The table lists the band gap and formation energy of 8 crystals of space group P4_2/mmc, as calculated with PBEsol in GPAW 26.7.0. The mean atomic mass is not a result of the calculations, but follows directly from the formula.

| crystal | mean atomic mass (u) | band gap (eV) | formation energy (eV/atom) |
|---|---|---|---|
| MoH | 48.48 | 0.000 | 0.095 |
| BaSrZrSnO6 | 53.09 | 3.537 | -2.846 |
| PtS | 113.57 | 0.445 | -0.457 |
| GeH | 36.82 | 0.000 | 0.455 |
| LiZn | 36.16 | 0.000 | -0.147 |
| CsKInAgCl6 | 60.74 | 0.742 | -1.416 |
| CsKSnCl6 | 55.94 | 2.466 | -1.574 |
| CsRbSnI6 | 122.05 | 0.000 | -1.118 |

Of all crystals listed, GeH has the highest formation energy (0.455 eV/atom), while BaSrZrSnO6 has the lowest (-2.846 eV/atom). The formation energy broadly runs against the band gap: where the band gap is larger, the formation energy is mostly lower. The tendency does not hold for every pair. For PtS, the band gap is larger than for CsRbSnI6 (0.445 eV and 0.000 eV), but the formation energy is higher (-0.457 eV/atom and -1.118 eV/atom). The 3 crystals that contain tin have a mean formation energy of -1.846 eV/atom, while the others have a mean of -0.294 eV/atom. With PBEsol, calculated band gaps are generally smaller than the measured ones. It should be borne in mind that such calculations do not establish whether every one of these crystals can be made. Some are known only on paper.